## Calculated mean nearest-neighbour distance and formation energy of crystals of space group P3m1 that contain selenium

Calculations with PBE+D3(BJ) in VASP 6.6.1 provided the mean nearest-neighbour distance and formation energy of the 9 crystals of space group P3m1 that contain selenium in the table.

| crystal | mean nearest-neighbour distance (Å) | formation energy (eV/atom) |
|---|---|---|
| VSeS | 2.39 | -0.833 |
| NbMo3Se2S6 | 2.44 | -0.956 |
| Mo4Te3Se3S2 | 2.54 | -0.565 |
| Mo2TeSe3 | 2.56 | -0.558 |
| Ta4TeSe7 | 2.61 | -0.739 |
| Ta2W2Te3Se5 | 2.63 | -0.459 |
| ZrMoTe2Se2 | 2.68 | -0.667 |
| Sn4Te3Se5 | 2.86 | -0.151 |
| Bi6Te5Se | 3.08 | -0.226 |

Crystals with a larger mean nearest-neighbour distance tend to have a higher formation energy, although not without exception. Ta4TeSe7 and Mo4Te3Se3S2 do not follow this trend. Ta4TeSe7 has the larger mean nearest-neighbour distance (2.61 Å against 2.54 Å), but its formation energy is lower (-0.739 eV/atom against -0.565 eV/atom).